Table of formation energy, minimum direct gap and mean nearest-neighbour distance for crystals of three elements

The formation energy, minimum direct gap and mean nearest-neighbour distance given here for 11 crystals of three elements came from r2SCAN+rVV10 calculations run in VASP.

| crystal | formation energy (eV/atom) | minimum direct gap (eV) | mean nearest-neighbour distance (Å) |
|---|---|---|---|
| Pb3TeSe2 (C2/c) | −0.6009 | 0.7 | 3.082 |
| ZnH6C2 (P2_1/c) | −0.0698 | 4.8 | 1.189 |
| Ga2SeS (R3m) | −0.7333 | 1.7 | 2.396 |
| SiHCl2 (P2_1/c) | −0.9022 | 5.0 | 1.761 |
| SiSnC2 (P-4m2) | 0.2706 | 2.3 | 1.981 |
| GePb5O8 (P-1) | −1.3807 | 2.7 | 2.043 |
| Hf3TiO8 (P-4m2) | −3.7532 | 2.7 | 2.014 |
| ScBN2 (R3m) | −0.8666 | 3.0 | 1.702 |
| Ga2SbAs (Pmn2_1) | −0.2926 | 0.4 | 2.492 |
| GePbSe2 (P4mm) | −0.2287 | 0.9 | 2.764 |
| SnSeS (P6_3mc) | −0.4942 | 1.3 | 2.631 |

- Of all entries, Pb3TeSe2 had the largest mean nearest-neighbour distance, at 3.082 Å, and ZnH6C2 the smallest, at 1.189 Å.
- In most pairs of crystals, the one with the larger minimum direct gap had the smaller mean nearest-neighbour distance.
- An example that did not follow was GePbSe2 against Ga2SbAs. The minimum direct gap was 0.9 eV for GePbSe2 and 0.4 eV for Ga2SbAs, yet the mean nearest-neighbour distance of GePbSe2 (2.764 Å) was larger than that of Ga2SbAs (2.492 Å).